Crystals of space group P6_3/mmc that contain sulfur compared by density and volume per atom

The table lists the density and volume per atom of 10 crystals of space group P6_3/mmc that contain sulfur, calculated with PBE in VASP 6.6.1. Unlike the other columns, the mean atomic mass is fixed by the formula.

```
crystal	mean atomic mass (u)	density (g/cm³)	volume per atom (Å³)
Li3SF	14.38	1.99	11.98
CrB3S2	24.76	4.14	9.93
ScS	38.51	3.57	17.92
InBS2	47.44	4.70	16.76
Ti2SeS	51.69	5.20	16.52
SbS2	61.96	3.65	28.15
MoS	64.00	6.01	17.68
PtS2	86.40	7.28	19.70
SiBiS	89.71	6.99	21.31
Sb3S	99.34	6.58	25.05
```

In most pairs of crystals, the one with the higher mean atomic mass also has the larger volume per atom. Compare Ti2SeS and ScS: the mean atomic mass is 51.69 u against 38.51 u, so higher for Ti2SeS, but the volume per atom of Ti2SeS, 16.52 Å³, is smaller than the 17.92 Å³ of ScS. SbS2 has the largest volume per atom in the table, 28.15 Å³, and CrB3S2 the smallest, 9.93 Å³.